For 7 crystals of space group P4_2/mmc that contain oxygen, density, lattice parameter c and mean nearest-neighbour distance were calculated with PET-OMat-S using UPET. The results are tabulated below. Unlike the other columns, the mean atomic mass comes from the formula alone.

| crystal | density (g/cm³) | mean atomic mass (u) | c (Å) | mean nearest-neighbour distance (Å) |
|---|---|---|---|---|
| PtO | 13.32 | 105.5 | 5.3279 | 2.0599 |
| TaO2F | 6.26 | 58.0 | 7.7686 | 1.9661 |
| CuO | 5.96 | 39.8 | 5.1586 | 1.9522 |
| BaCaLuAsO6 | 6.62 | 52.3 | 8.0473 | 2.0929 |
| PdO | 7.91 | 61.2 | 5.3933 | 2.0498 |
| NiO | 5.92 | 37.3 | 5.0754 | 1.9170 |
| AgO | 6.83 | 61.9 | 5.6013 | 2.1563 |

Crystals with a larger lattice parameter c mostly have a larger mean nearest-neighbour distance. An exception: the lattice parameter c of TaO2F is larger than that of PtO (7.7686 Å against 5.3279 Å), whereas its mean nearest-neighbour distance is smaller (1.9661 Å against 2.0599 Å).

The series NiO 5.0754 Å, PdO 5.3933 Å, PtO 5.3279 Å varies one element down a group, and the lattice parameter c rises at some steps and falls at others. The largest lattice parameter c is found for BaCaLuAsO6 and the smallest lattice parameter c for NiO, at 8.0473 Å and 5.0754 Å.